### Calculated distance to the site's neighbours and change in volume per atom of point defects in crystals that contain aluminium

This table gives calculated values of the distance to the site's neighbours and change in volume per atom for 16 point defects in crystals that contain aluminium, with every calculation done in VASP at the PBEsol level.

```
crystal      crystal structure                                                                 defect  mean distance to neighbours (Å)  change in volume (%)
AlAgSb4O12                P2/m                                                                 25% Sn                             2.07                  -1.9
AlIn3As4                   R3m                                                                 25% Si                             2.57                  -0.7
TiNbAlC                  P-3m1                                             Mo-doped, cell of 32 atoms                             2.10                  -0.6
ScAl2InO6                   R3                                             Co-doped, cell of 40 atoms                             1.93                  -0.3
AlGa2AsN2                 P3m1                                              C-doped, cell of 24 atoms                             1.98                  -0.2
Al4Bi2O9                  Pbam                                             Pb-doped, cell of 30 atoms                             2.28                  -0.1
InAlSb2                    R3m  Si-doped, +0.75% biaxial strain in the (0001) plane, cell of 28 atoms                             2.69                   0.0
Al3AsPN                   Imm2                                             Ge-doped, cell of 30 atoms                             2.35                   0.3
Al2Ga3InSb6               P3m1                                                               16.7% Hg                             2.76                   0.3
Al2Fe3Si3                  P-1                                             Ga-doped, cell of 32 atoms                             2.56                   0.7
Sc4AlN5                   R-3m                                                                 25% Zr                             2.24                   1.2
V3Al3N8                    P-6                                                                12.5% C                             1.94                   1.5
BaAl2Si2O8                 P-3                                             Ga-doped, cell of 39 atoms                             1.82                   1.7
AlGaSbP                    R3m                                             Pb-doped, cell of 28 atoms                             2.79                   1.9
InAlN2                     R3m                                             Pb-doped, cell of 28 atoms                             2.32                   4.0
AlGaO3                      Cm                                                                5.56% P                             2.19                   5.7
```

There is no clear link between the distance to the site's neighbours and the change in volume per atom in the data collected here. Although the distance to the site's neighbours of Ge-doped Al3AsPN (2.35 Å) is almost equal to that of Pb-doped InAlN2 (2.32 Å), the two crystals differ clearly in change in volume per atom, with 0.3 % and 4.0 %.